**Calculated maximum zone-centre phonon frequency without LO shift, band gap and mean nearest-neighbour distance of crystals that contain bromine**

Calculations with PBEsol in GPAW 26.7.0 gave the maximum zone-centre phonon frequency without LO shift, band gap and mean nearest-neighbour distance shown below for 9 crystals that contain bromine.

```
crystal            max. phonon at Γ, no LO shift (cm⁻¹)  band gap (eV)  mean nearest-neighbour distance (Å)
Cd3Br4F2 (I4/mmm)                                481.10          1.736                                 2.41
Li2CuBr3 (P-3m1)                                 356.11          1.992                                 2.68
K2PtBr4 (P4/mmm)                                 234.67          1.384                                 2.71
K2BrCl (R-3m)                                    149.75          4.539                                 3.16
Na3I2Br (P4/mmm)                                 172.06          2.061                                 3.36
K3I2Br (P4/mmm)                                  135.81          3.184                                 3.56
Cs2BrCl (P4/mmm)                                 122.28          4.679                                 3.61
Rb3I2Br (P4/mmm)                                  99.36          3.329                                 3.68
Cs3I2Br (P4/mmm)                                  88.06          3.795                                 3.81
```

The extremes of maximum zone-centre phonon frequency without LO shift are 481.10 cm⁻¹ for Cd3Br4F2 and 88.06 cm⁻¹ for Cs3I2Br. Most crystals with a larger mean nearest-neighbour distance show a lower maximum zone-centre phonon frequency without LO shift. Na3I2Br departs from the tendency relative to K2BrCl: a larger mean nearest-neighbour distance (3.36 Å against 3.16 Å) with a higher maximum zone-centre phonon frequency without LO shift (172.06 cm⁻¹ against 149.75 cm⁻¹). For Na3I2Br 172.06 cm⁻¹, K3I2Br 135.81 cm⁻¹, Rb3I2Br 99.36 cm⁻¹, Cs3I2Br 88.06 cm⁻¹, where one element moves down its group, each step lowers the maximum zone-centre phonon frequency without LO shift.